Here are calculated lattice parameter a, maximum atomic spin moment and formation energy for 9 crystals of space group Cmcm that contain sulfur. The calculations were done with PBE+U in VASP 6.6.1. I took the mean atomic mass straight from the formula, not from the calculations.

| crystal | a (Å) | mean atomic mass (u) | max. spin moment of an atom (μB) | formation energy (eV/atom) |
|---|---|---|---|---|
| MnSO4 | 5.317 | 25.2 | 4.7 | -2.04 |
| CsGdMgS3 | 4.169 | 68.4 | 6.9 | -1.93 |
| EuLuCuS3 | 3.891 | 81.1 | 6.7 | -1.93 |
| KGd2CuS4 | 4.005 | 68.2 | 6.9 | -1.89 |
| RbGd2CuS4 | 4.027 | 74.0 | 6.9 | -1.88 |
| CsGd2CuS4 | 4.055 | 79.9 | 6.9 | -1.87 |
| NiSO4 | 5.200 | 25.8 | 1.8 | -1.72 |
| LiFeSO4 | 6.041 | 22.7 | 2.9 | -1.63 |
| KGd2Cu3S5 | 3.987 | 64.0 | 6.9 | -1.45 |

As a rule, the larger the lattice parameter a, the lower the mean atomic mass, although the trend is not strict. CsGd2CuS4 does not fit the trend. Compared with KGd2Cu3S5, its lattice parameter a is larger (4.055 Å against 3.987 Å), while its mean atomic mass is higher (79.9 u against 64.0 u). Lattice parameter a ranges from 3.891 Å for EuLuCuS3 up to 6.041 Å for LiFeSO4. Keep in mind that some of these crystals exist only on paper. Whether all of them can be made is not something these calculations show.